**A table of density of states near the Fermi level, degree of spin polarisation near the Fermi level and net spin moment per atom for crystals that contain cobalt**

This table gives calculated values of density of states near the Fermi level, degree of spin polarisation near the Fermi level and net spin moment per atom for 14 crystals that contain cobalt. The calculations were done with PBE in FLEUR. Note for beginners: the structures were not relaxed with the same method. That step was done beforehand with LDA. Bear in mind that the mean atomic mass needs no calculation of this kind, since it comes straight from the formula. Whether every one of these crystals can be made is not something these calculations reveal, and some exist only on paper.

```
crystal	structure	DOS within 0.2 eV of the Fermi level (states/eV per atom)	degree of spin polarisation (%)	net moment per atom (μB)	mean atomic mass (u)
CoO	rock salt	1.9	67.6	1.18	37
Mn2CoPd	Pmmm	1.5	3.6	1.52	69
FeCoNi4Pt2	Pmmm	1.2	65.5	1.02	92
Co2Ru	Amm2	1.2	1.6	0.65	73
MnFeCo3Ni3	Pmmm	1.1	9.8	1.17	58
Co2NiCu	Cm	1.1	69.9	0.93	60
Fe3Co	Cmmm	1.0	1.2	2.12	57
FeCo2Ni	P4/mmm	0.9	44.8	1.53	58
VCo2Si	Heusler	0.9	35.1	0.70	49
Co3Pd	Pmm2	0.8	63.3	1.35	71
CoNiPt2Si2	R-3m	0.7	52.3	0.31	94
CoCu3	Cmmm	0.6	46.5	0.35	62
In2CoNi	P4/mmm	0.5	4.5	0.15	87
Fe2CoNiB4	Pm	0.5	61.8	0.12	34
```

The highest degree of spin polarisation near the Fermi level in this table is that of Co2NiCu, 69.9 %, while the lowest is that of Fe3Co, 1.2 %. In this table, the net spin moment per atom and the degree of spin polarisation near the Fermi level show no clear relation to each other. Mn2CoPd and FeCo2Ni have nearly the same net spin moment per atom (1.52 μB and 1.53 μB), but their degree of spin polarisation near the Fermi level differs clearly: 3.6 % against 44.8 %.